**Crystals of two elements: minimum direct gaps**

I calculated the minimum direct gaps of 10 crystals of two elements with revTPSS, using VASP, and collected the results in the table below. The structures used here had already been relaxed with PBE+D3(BJ). Note on the mean atomic mass: it is derived from the formula, not from the calculations.

```
crystal  structure  minimum direct gap (eV)  mean atomic mass (u)
HfSe2    CdI2 type                    1.428                   112
MoSe2          R3m                    1.550                    85
HfS2          Pa-3                    0.707                    81
PtO2     CdI2 type                    2.046                    76
Sb2S3         R-3m                    0.183                    68
SnO         Pmn2_1                    1.796                    67
GaS         P6_3mc                    1.748                    51
GaS            R3m                    1.726                    51
ZrCl4         P2/c                    3.744                    47
Nb2O5       P2_1/m                    2.915                    38
```

I find the largest minimum direct gap for ZrCl4 (3.744 eV) and the smallest minimum direct gap for Sb2S3 (0.183 eV). The minimum direct gap and the mean atomic mass tend to run against each other: where the minimum direct gap is larger, the mean atomic mass is mostly lower. This does not hold for MoSe2 and Sb2S3: MoSe2 has the larger minimum direct gap of the two, 1.550 eV against 0.183 eV, and still the higher mean atomic mass, 85 u against 68 u.